This table covers 10 crystals that contain holmium. Its columns give the formation energy and net spin moment per atom outside the frozen 4f shells. The numbers come from PBE+U calculations run in VASP 6.6.1.

```
crystal               formation energy (eV/atom)  net moment per atom, without frozen 4f (μB)
Eu3Ho5MnGa3 (P6_3mc)                       -0.18                                         1.67
GdHo2Ga9Ni2 (Immm)                         -0.56                                         0.52
Ho2MnO4 (Cmce)                             -3.23                                         0.00
Ho2VFeO6 (P2_1/c)                          -3.10                                         0.30
Sr2HoVO6 (Fm-3m)                           -3.18                                         0.00
NdHoNi2O6 (P4/mmm)                         -2.32                                         0.20
KHoCrO4 (P2_12_12_1)                       -2.69                                         0.29
Ho3Mn2O7 (Cmcm)                            -3.15                                         0.00
EuHo2WB7 (Cmcm)                            -0.42                                         0.64
HoMn4Cr3O12 (Im-3)                         -2.19                                         1.25
```

Let us compare averages. The 7 crystals that contain oxygen have a mean net spin moment per atom outside the frozen 4f shells of 0.29 μB. The rest have a mean net spin moment per atom outside the frozen 4f shells of 0.94 μB. A pattern appears when we sort by formation energy. As the formation energy becomes higher, the net spin moment per atom outside the frozen 4f shells mostly becomes larger. Some crystals may break the pattern. Here is one exception. The formation energy of NdHoNi2O6 is -2.32 eV/atom, and that of Ho2VFeO6 is -3.10 eV/atom. So NdHoNi2O6 has the higher formation energy. But the net spin moment per atom outside the frozen 4f shells of NdHoNi2O6 is smaller: 0.20 μB, compared with 0.30 μB for Ho2VFeO6.